Here we look at 6 point defects in crystals that contain oxygen. The table shows their maximum atomic spin moment, maximum shift of a host atom, defect formation energy and gap between filled and empty levels. We calculated these values with PBEsol, using the unnamed code.

| crystal | crystal structure | defect | max. spin moment of an atom (μB) | max. shift of a host atom (Å) | defect formation energy (eV) | gap between filled and empty levels (eV) |
|---|---|---|---|---|---|---|
| Mg2HfSiO6 | R3 | Mg-on-Si antisite, cell of 40 atoms | 0.1 | 0.2 | 5.619 | 0.00 |
| GaInCu2O4 | C2/m | In vacancy, cell of 31 atoms | 0.2 | 0.2 | 4.831 | 0.00 |
| MgZnO2 | Cm | Zn vacancy (site 1 of 4), cell of 31 atoms | 0.4 | 0.2 | 6.003 | 0.00 |
| Sc2AlInO6 | R3 | In vacancy, cell of 39 atoms | 0.5 | 0.3 | 7.812 | 0.24 |
| ZrHfGeSnO8 | I-4 | H interstitial, cell of 25 atoms | 0.5 | 0.2 | 2.706 | 0.89 |
| GaBO3 | R-3c | B vacancy, cell of 39 atoms | 0.7 | 0.0 | 10.622 | 0.21 |

There is a tendency in the table. Crystals with a larger gap between filled and empty levels generally show a larger maximum atomic spin moment. It holds for most crystals, but not necessarily for all. The trend has exceptions, and the H interstitial in ZrHfGeSnO8 and the B vacancy in GaBO3 are one example. The H interstitial in ZrHfGeSnO8 has a larger gap between filled and empty levels than the B vacancy in GaBO3 (0.89 eV versus 0.21 eV). Still, the maximum atomic spin moment of the H interstitial in ZrHfGeSnO8 is smaller (0.5 μB versus 0.7 μB). The defects are neutral. Their energies refer to exchanging atoms with the pure elements.